**Mean nearest-neighbour distance and elastic constant C12 of crystals with the bcc structure**

The table below lists the mean nearest-neighbour distance and elastic constant C12 of 14 crystals with the bcc structure, calculated with PET-OMAD-S in UPET.

| crystal | mean nearest-neighbour distance (Å) | C12 (GPa) |
|---|---|---|
| Rb | 4.79 | 4.3 |
| Ta | 2.84 | 163.4 |
| Li | 2.97 | 13.1 |
| Cr | 2.43 | 155.4 |
| Zr | 3.05 | 88.6 |
| Tl | 3.33 | 33.1 |
| In | 3.23 | 40.7 |
| V | 2.56 | 136.2 |
| Mg | 3.08 | 34.9 |
| Ag | 2.79 | 116.0 |
| Sb | 3.23 | 59.6 |
| Au | 2.80 | 169.2 |
| Sr | 4.05 | 9.6 |
| Bi | 3.39 | 57.1 |

No crystal here exceeds Rb in mean nearest-neighbour distance, and none falls below Cr, whose value of 2.43 Å compares with 4.79 Å for Rb. On the whole, the elastic constant C12 runs against the mean nearest-neighbour distance. Where the mean nearest-neighbour distance is larger, the elastic constant C12 is usually lower. Compare Bi with Li. The former has the larger mean nearest-neighbour distance, 3.39 Å against 2.97 Å, but its elastic constant C12 is higher, 57.1 GPa against 13.1 GPa.